The table lists elastic constant C44, mean nearest-neighbour distance and bulk modulus for 12 crystals of space group P-6m2, calculated at the PET-OMat-S level with UPET.

| crystal | C44 (GPa) | mean nearest-neighbour distance (Å) | bulk modulus (GPa) |
|---|---|---|---|
| CrFeB4 | 247.94 | 1.877 | 262.17 |
| HfCrN2 | 152.74 | 2.112 | 287.48 |
| La2TaNbN4 | 120.70 | 2.328 | 204.84 |
| Cr2AsP | 118.14 | 2.446 | 58.57 |
| CoNi2Pd | 53.38 | 2.485 | 188.67 |
| TaCo6W | 109.20 | 2.500 | 242.55 |
| InNi4 | 57.88 | 2.517 | 144.33 |
| TiMn6Al3As3 | 80.02 | 2.534 | 130.58 |
| CoRhRu2 | 107.27 | 2.575 | 251.86 |
| LaAlGa | 54.43 | 2.809 | 63.13 |
| Ag3Au3Sb2 | 17.27 | 2.979 | 86.04 |
| Rb3BrCl2 | 6.81 | 3.388 | 13.09 |

Rb3BrCl2 has the largest mean nearest-neighbour distance in the table (3.388 Å), and CrFeB4 has the smallest mean nearest-neighbour distance (1.877 Å). A larger mean nearest-neighbour distance generally goes with a lower elastic constant C44 across these crystals. The tendency does not hold for CoRhRu2 and CoNi2Pd. With a larger mean nearest-neighbour distance (2.575 Å against 2.485 Å), CoRhRu2 still has a higher elastic constant C44 (107.27 GPa against 53.38 GPa).